# The maximum shift of a host atom and outward shift of the neighbours of some nitrogen vacancies in crystals that contain nitrogen

Below are 8 nitrogen vacancies in crystals that contain nitrogen. Their maximum shift of a host atom and outward shift of the neighbours come from calculations with GFN1-xTB in tblite.

```
crystal    crystal structure                                               defect  max. shift of a host atom (Å)  mean outward shift of neighbours (Å)
Ti2CN                   R-3m                          N vacancy, cell of 31 atoms                            0.0                                 -0.02
Ti4CN3                  R-3m            N vacancy (site 1 of 2), cell of 31 atoms                            0.1                                 -0.03
Ti5CN4                  R-3m            N vacancy (site 2 of 2), cell of 39 atoms                            0.1                                 -0.04
TiN                rock salt                          N vacancy, cell of 31 atoms                            0.1                                 -0.08
Ti2VCN2                 P3m1   N vacancy (next to 3 Ti and 3 V), cell of 23 atoms                            0.1                                 -0.05
HfTi3C2N2               Pmmm  N vacancy (next to 2 Hf and 4 Ti), cell of 31 atoms                            0.1                                 -0.02
Ti4MoN5                 C2/m  N vacancy (next to 2 Mo and 4 Ti), cell of 29 atoms                            0.2                                 -0.11
B2PN                    P3m1                          N vacancy, cell of 35 atoms                            1.7                                 -0.42
```

5 crystals in the table contain carbon. Their mean outward shift of the neighbours is -0.03 Å. The other crystals have a mean outward shift of the neighbours of -0.20 Å. The maximum shift of a host atom and the outward shift of the neighbours tend to move in opposite directions. A crystal with a larger maximum shift of a host atom usually has a smaller outward shift of the neighbours.